This table lists band gap, electron affinity and ionisation energy for 13 films with (001) faces. All values were calculated with AM05 in SIESTA.

| crystal | crystal structure | film | band gap (eV) | electron affinity (eV) | ionisation energy (eV) |
|---|---|---|---|---|---|
| Sn(001) | diamond | 11.6 Å, H-capped | 0.440 | 4.22 | 4.665 |
| Ta2ZnO6(001) | P4_2/mnm | 4.6 Å | 0.711 | 7.16 | 7.873 |
| Zn3SbP5(001) | – | 14 Å, Sb at the surface | 1.287 | 2.78 | 4.067 |
| Zn3AsP5(001) | – | 14 Å, As at the surface | 1.458 | 3.04 | 4.497 |
| ZnP2(001) | – | 14 Å, P at the surface | 1.581 | 3.19 | 4.772 |
| Si(001) | diamond | 6.8 Å, H-capped | 1.608 | 3.59 | 5.197 |
| AgAsO2(001) | C2 | 12.6 Å | 2.318 | 2.73 | 5.044 |
| MgS(001) | rock salt | 15.5 Å | 2.680 | 2.61 | 5.286 |
| ZrHfO4(001) | P2_1 | 10.5 Å | 2.783 | 0.72 | 3.504 |
| YNbO4(001) | P2/c | 5.3 Å | 4.032 | 2.95 | 6.979 |
| RbReO4(001) | I4_1/a | 9.7 Å | 4.237 | 3.09 | 7.331 |
| PbF2(001) | Pnma | 7.8 Å | 4.403 | 2.00 | 6.400 |
| NaBr(001) | rock salt | 11.9 Å | 4.470 | 1.72 | 6.192 |

Crystals with a larger electron affinity mostly have a smaller band gap. RbReO4(001) and AgAsO2(001) are one exception to this. The electron affinity of RbReO4(001) is larger (3.09 eV against 2.73 eV). Its band gap is larger (4.237 eV against 2.318 eV). The tendency also fails for Si(001) and Zn3SbP5(001). Si(001) has the larger electron affinity of the two, with 3.59 eV compared to 2.78 eV. Its band gap of 1.608 eV is nevertheless larger than the 1.287 eV of Zn3SbP5(001).